**Computed formation energy and volume per atom of selected crystals that contain lead**

The following table gives calculated formation energy and volume per atom for 9 crystals that contain lead. The calculations used SevenNet-0 and were carried out with SevenNet. The mean atomic mass is not a calculated result. It follows directly from the chemical formula.

```
crystal,formation energy (eV/atom),volume per atom (Å³),mean atomic mass (u)
HfPbBi2O6 (Pmm2),-1.73,17.8,90
SrPbTe2 (R-3m),-1.08,36.9,138
NbInPb2O6 (P4/mmm),-1.71,14.4,72
YPb2 (Cmce),-0.36,29.7,168
PbZrO3 (Pbam),-2.47,14.9,69
AuPbO2 (P6_3/mmc),-0.63,19.0,109
Ag5Pb2O6 (P-31m),-0.51,16.0,81
MgPbSe2 (R-3m),-0.88,25.3,97
LaTa3Pb3O12 (R3m),-2.45,13.6,79
```

Values of the formation energy lie between -2.47 eV/atom, for PbZrO3, and -0.36 eV/atom, for YPb2. Crystals with a higher mean atomic mass tend to have a higher formation energy as well, although the relation is not strict. SrPbTe2 and Ag5Pb2O6 run against the tendency: with a mean atomic mass of 138 u against 81 u, SrPbTe2 has the higher mean atomic mass, whereas its formation energy, -1.08 eV/atom against -0.51 eV/atom, is lower. Of the crystals listed, 6 contain oxygen. Their mean formation energy is -1.58 eV/atom, against -0.77 eV/atom for the remainder.